Formation energy, density and effective electron mass for a set of crystals that contain germanium

The formation energy, density and effective electron mass given here for 12 crystals that contain germanium are calculated values, obtained with PBE in GPAW 26.7.0.

| crystal | structure | formation energy (eV/atom) | density (g/cm³) | electron mass (mₑ) |
|---|---|---|---|---|
| Mg2ZrGeO6 | R3 | −2.573 | 4.70 | 0.5 |
| ZrGeO4 | I4_1/a | −2.527 | 5.87 | 0.8 |
| ZrTiGe2O6 | P4/mmm | −1.993 | 4.89 | 0.3 |
| Ge5SnN8 | I-4 | 0.140 | 5.73 | 0.2 |
| ZrPtGe | half-Heusler | −1.004 | 10.02 | 1.1 |
| ZnGeN2 | P2_1/c | −0.095 | 5.55 | 0.2 |
| CdGeP2 | I-42d | −0.129 | 4.44 | 0.1 |
| ZrHf4GeO12 | I222 | −2.915 | 4.17 | 0.7 |
| Ge2N2O | Cmc2_1 | −0.485 | 4.38 | 0.3 |
| SiGe3O8 | Cmmm | −1.817 | 5.54 | 0.3 |
| GeSnO4 | P2_1 | −1.449 | 4.20 | 0.5 |
| Si3Ge3N8 | R3 | −0.405 | 4.56 | 0.3 |

A general tendency is observed for the effective electron mass to fall as the formation energy rises. One departure is seen for ZrPtGe, whose formation energy of −1.004 eV/atom is higher than the −2.573 eV/atom of Mg2ZrGeO6, while its effective electron mass of 1.1 mₑ is larger than the 0.5 mₑ of Mg2ZrGeO6.

Averaged over the 7 crystals that contain oxygen, the formation energy is −1.966 eV/atom, compared with −0.299 eV/atom for the rest of the table. The highest formation energy in the table is found for Ge5SnN8 (0.140 eV/atom), the lowest for ZrHf4GeO12 (−2.915 eV/atom). With PBE, volumes are usually overestimated slightly, and densities are therefore slightly underestimated. Whether each of these crystals can actually be made is not established by such calculations. Some of them are known only on paper.